Table of mean nearest-neighbour distance, formation energy and effective hole mass for crystals of four elements

The table below gives the mean nearest-neighbour distance, formation energy and effective hole mass of 14 crystals of four elements, calculated with revPBE+D3 in SIESTA 5.4.2. The calculations do not establish that all of these crystals can be made. Some of them have so far been described only on paper.

```
crystal      structure  mean nearest-neighbour distance (Å)  formation energy (eV/atom)  hole mass (mₑ)
MgZnSi2O6           R3                                 1.85                     -2.3623           2.946
Mg6ZnCdS8         Cmmm                                 2.60                     -1.4157           0.538
Mg3Cd4HgSe8         Pm                                 2.59                     -0.8078           0.334
Zn6Te2SeS3        P31m                                 2.38                     -0.6628           0.328
ZnBe2CdSe4          Cm                                 2.29                     -0.6194           0.381
MgCd2Te2Se        P3m1                                 2.70                     -0.5925           0.259
ZnCd2Hg2S5        Imm2                                 2.49                     -0.5641           0.242
MgZn2Te2Se        P3m1                                 2.61                     -0.5585           0.282
Bi2Sb2Se3S3        R3m                                 2.82                     -0.3927           0.232
Al4Sb2AsP           Cm                                 2.49                     -0.3456           0.232
Cd3HgTe3S         Ima2                                 2.66                     -0.3441           0.233
Cd3HgTe3S         Imm2                                 2.66                     -0.3423           0.220
BiSbTe2S           R3m                                 2.97                     -0.2223           0.208
ZnBe2CdTe4          Cm                                 2.51                     -0.2127           0.303
```

In the table, MgZnSi2O6 has the largest effective hole mass and BiSbTe2S the smallest effective hole mass, with values of 2.946 mₑ and 0.208 mₑ respectively. The effective hole mass and the formation energy tend to move in opposite directions: crystals with a larger effective hole mass mostly show a lower formation energy. An exception can be seen in ZnBe2CdTe4, whose effective hole mass (0.303 mₑ) is larger than that of Bi2Sb2Se3S3 (0.232 mₑ), while its formation energy (-0.2127 eV/atom) is higher than that of Bi2Sb2Se3S3 (-0.3927 eV/atom).